For 14 crystals of space group Cmce, the volume per atom, maximum atomic spin moment and formation energy were calculated with PBE+U using VASP and are given below.

| crystal | volume per atom (Å³) | max. spin moment of an atom (μB) | formation energy (eV/atom) |
|---|---|---|---|
| CsBaNiO3 | 19.2 | 1.97 | −1.823 |
| Ca2V2CoO8 | 13.5 | 2.71 | −2.604 |
| Sr2Lu2MnO6 | 15.7 | 4.30 | −3.073 |
| EuY4Si2Ge2 | 24.7 | 6.71 | −0.729 |
| Sr4Fe2O7 | 14.9 | 4.14 | −2.610 |
| V2ZnPb2O8 | 15.8 | 0.00 | −1.999 |
| Ca4Mn2O7 | 12.9 | 3.70 | −2.823 |
| Mn3Rh2O8 | 11.5 | 4.15 | −1.558 |
| K2CrO3 | 18.0 | 1.91 | −2.000 |
| RbSrVO3 | 17.9 | 1.81 | −2.454 |
| V2Zn2FeO8 | 11.8 | 3.73 | −2.067 |
| Sr2MnGa2O6 | 16.2 | 4.61 | −2.577 |
| RbSrMnO3 | 17.7 | 3.82 | −2.218 |
| Mn2Pb4O7 | 16.3 | 3.86 | −1.606 |

Of the crystals listed, EuY4Si2Ge2 has the largest maximum atomic spin moment (6.71 μB) and V2ZnPb2O8 the smallest (0.00 μB). A plot of the volume per atom against the maximum atomic spin moment would show no clear trend for this set. Averaged over the 4 crystals that contain vanadium, the maximum atomic spin moment is 2.06 μB, compared with 3.92 μB for the rest.